rVV10 calculations with the unnamed plane-wave code were performed for 7 sheets that contain indium, and the resulting effective electron mass and ionisation energy are given in the table.

```
crystal           form  electron mass (mₑ)  ionisation energy (eV)
InGeTe3       2 layers               0.071                     5.4
ScInTe3   single layer               0.284                     5.3
InS           3 layers               0.188                     6.1
HfIn2Se3      2 layers               0.467                     4.1
In2SeS        2 layers               0.172                     5.8
In2SiS3   single layer               0.761                     5.2
InSbS         4 layers               0.176                     5.3
```

A higher ionisation energy is generally accompanied by a smaller effective electron mass, although the trend is not strict. This tendency is not followed by InS and InGeTe3. Although the ionisation energy of InS is higher (6.1 eV against 5.4 eV), its effective electron mass of 0.188 mₑ is larger than the 0.071 mₑ of InGeTe3.